Calculated shear modulus, bulk modulus, volume per atom and elastic constant C44 for crystals of space group I4_1/amd

Calculated values only: shear modulus, bulk modulus, volume per atom and elastic constant C44 of 10 crystals of space group I4_1/amd, obtained with UPET 0.3.1 at the PET-MAD-S 1.6 level.

```
crystal  shear modulus (GPa)  bulk modulus (GPa)  volume per atom (Å³)  C44 (GPa)
La2BiTe                   21                48.4                 35.45      10.37
BaLi4P2                   12                29.2                 25.21       8.26
WPbO4                     17                68.7                 17.31      12.78
SrWO4                     24                67.7                 16.93      21.32
CaWO4                     30                79.7                 15.08      26.86
TiRu2                     44               207.7                 14.32      84.30
HfO2                      39               183.4                 14.05      15.27
ScInN2                   119               194.2                 11.94     143.16
ZrTiC2                   163               215.7                 11.76     147.75
SiO2                     166               239.0                  8.51     173.40
```

Crystals with a higher shear modulus mostly have a higher elastic constant C44 as well, though not in every case. La2BiTe and WPbO4 go against this: La2BiTe has the higher shear modulus (21 GPa against 17 GPa), yet its elastic constant C44 is lower, 10.37 GPa against 12.78 GPa. Mean elastic constant C44: 20.32 GPa for the 3 crystals that contain tungsten, 83.22 GPa for all others. Between BaLi4P2 (8.26 GPa) and SiO2 (173.40 GPa) lies the whole spread of elastic constant C44 in this table.